Computed elastic constant C13 and formation energy, crystals that contain cobalt

This table collects elastic constant C13 and formation energy for 8 crystals that contain cobalt, all obtained from PET-OMat-S calculations in UPET 0.3.1.

| crystal | structure | C13 (GPa) | formation energy (eV/atom) |
|---|---|---|---|
| ZrCo2Si6 | P-3m1 | 83.86 | −0.43 |
| Co4RuSi10 | I4/mmm | 140.28 | −0.41 |
| AlFeCoNi | P4mm | 145.72 | −0.31 |
| CoPdRuSi6 | I4mm | 136.24 | −0.33 |
| Fe5Co2Ni2Pt | P4/mmm | 138.76 | −0.02 |
| Al2Co | I4/mmm | 113.15 | −0.41 |
| LaCoPtSi2 | I-4m2 | 94.28 | −0.88 |
| Co4Ni3Cu | P-4m2 | 151.29 | 0.03 |

As a rule, the elastic constant C13 is higher for the crystals whose formation energy is higher. One exception is CoPdRuSi6 against Co4RuSi10: CoPdRuSi6 has the higher formation energy (−0.33 eV/atom against −0.41 eV/atom), yet its elastic constant C13 is lower (136.24 GPa against 140.28 GPa). Mean formation energy: −0.10 eV/atom for the 3 crystals that contain nickel, −0.49 eV/atom for the rest. Of all entries, Co4Ni3Cu has the highest formation energy (0.03 eV/atom). The lowest belongs to LaCoPtSi2 (−0.88 eV/atom).